Exercise: comparing distance to the site's neighbours, maximum gap near the Fermi level and change in volume per atom across gold-doped crystals that contain selenium

In this exercise we look at 13 gold-doped crystals that contain selenium. For each one, the distance to the site's neighbours, maximum gap near the Fermi level and change in volume per atom were calculated with r2SCAN, using VASP.

| crystal | crystal structure | defect | mean distance to neighbours (Å) | max. gap near the Fermi level (eV) | change in volume (%) |
|---|---|---|---|---|---|
| Pb2TeSe | Pm | Au-doped, cell of 24 atoms | 2.9761 | 0.5 | -2.021 |
| Mg2Pb4SeS5 | P3m1 | Au-doped, cell of 36 atoms | 2.9498 | 1.0 | -1.275 |
| Cd2TeSe | R3m | Au-doped, cell of 28 atoms | 2.6769 | 0.4 | -1.078 |
| Ag2HgSiTe2Se2 | C2 | Au-doped, cell of 32 atoms | 2.7312 | 0.4 | -1.076 |
| Sn2Pb4Te5Se | P3m1 | Au-doped, cell of 36 atoms | 3.1285 | 0.6 | -1.010 |
| Cd6Se5S | R3 | Au-doped, cell of 24 atoms | 2.5816 | 0.6 | -0.933 |
| CdSe | zinc blende | Au-doped, cell of 32 atoms | 2.5883 | 0.7 | -0.764 |
| Al2CdSe4 | I-4 | Au-doped, cell of 35 atoms | 2.5845 | 1.7 | -0.498 |
| Zn2Cd4Se5S | P3m1 | Au-doped, cell of 36 atoms | 2.6090 | 0.8 | 0.491 |
| ZnCd3Se4 | P-43m | Au-doped, cell of 32 atoms | 2.5875 | 0.8 | 0.706 |
| ZnCu2SiSe4 | I-4 | Au-doped, cell of 32 atoms | 2.5531 | 1.0 | 0.770 |
| ZnCd2SeS2 | Imm2 | Au-doped, cell of 30 atoms | 2.5702 | 1.0 | 0.873 |
| Bi2SeO2 | I4/mmm | Au-doped, cell of 25 atoms | 2.5494 | 0.9 | 6.148 |

The change in volume per atom ranges from -2.021 % for Au-doped Pb2TeSe up to 6.148 % for Au-doped Bi2SeO2. Now compare distance to the site's neighbours with change in volume per atom. On the whole, the crystals with a larger distance to the site's neighbours are the ones whose change in volume per atom is smaller. Compare Au-doped Zn2Cd4Se5S and Au-doped Cd6Se5S. Au-doped Zn2Cd4Se5S has the larger distance to the site's neighbours, 2.6090 Å against 2.5816 Å. But its change in volume per atom, 0.491 %, is larger than the -0.933 % of Au-doped Cd6Se5S. Au-doped ZnCd2SeS2 and Au-doped Bi2SeO2 have almost equal distance to the site's neighbours, 2.5702 Å and 2.5494 Å. Their change in volume per atom, however, is quite different, 0.873 % for Au-doped ZnCd2SeS2 and 6.148 % for Au-doped Bi2SeO2. The mean change in volume per atom is -1.296 % for the 4 crystals that contain tellurium and 0.613 % for those that do not.